For 9 point defects in crystals that contain lithium, the density of states near the Fermi level, change in volume per atom, distance to the site's neighbours and substitution energy were calculated at the PBEsol level using VASP 6.6.1. The results are collected in the following table.

| crystal | crystal structure | defect | DOS within 0.4 eV of the Fermi level (states/eV per atom) | change in volume (%) | mean distance to neighbours (Å) | substitution energy (eV) |
|---|---|---|---|---|---|---|
| LiMgSb | half-Heusler | Te-doped, cell of 24 atoms | 0.124 | 0.965 | 2.729 | -0.851 |
| Li4RhH4 | I4/m | Pd-doped, cell of 36 atoms | 0.129 | 0.267 | 1.798 | 0.315 |
| Li2Si | R-3m | Zn-doped, cell of 24 atoms | 0.194 | -2.089 | 2.816 | 0.334 |
| Li2AgP | P6_3/mmc | Mn-doped, cell of 24 atoms | 0.196 | -1.424 | 2.654 | 0.773 |
| Li9Al4 | C2/m | Hg-doped, cell of 26 atoms | 0.289 | 0.330 | 2.935 | -0.574 |
| LiPd | CsCl type | Ag-doped, cell of 32 atoms | 0.296 | 0.824 | 2.596 | 0.078 |
| LiLaSb2 | P4/nmm | Ba-doped, cell of 32 atoms | 0.302 | 1.388 | 3.481 | 1.247 |
| Li7Mg | P-6m2 | Ag-doped, cell of 48 atoms | 0.448 | -2.017 | 2.912 | -0.252 |
| Li | hcp | Ag-doped, cell of 72 atoms | 0.462 | -1.391 | 2.905 | -0.447 |

Within this set, the change in volume per atom does not follow the substitution energy in any clear way. At one end of the substitution energy range stands Ba-doped LiLaSb2 with 1.247 eV. At the other end stands Te-doped LiMgSb with -0.851 eV. The defects carry no charge. Atoms added or removed are exchanged with the pure elements.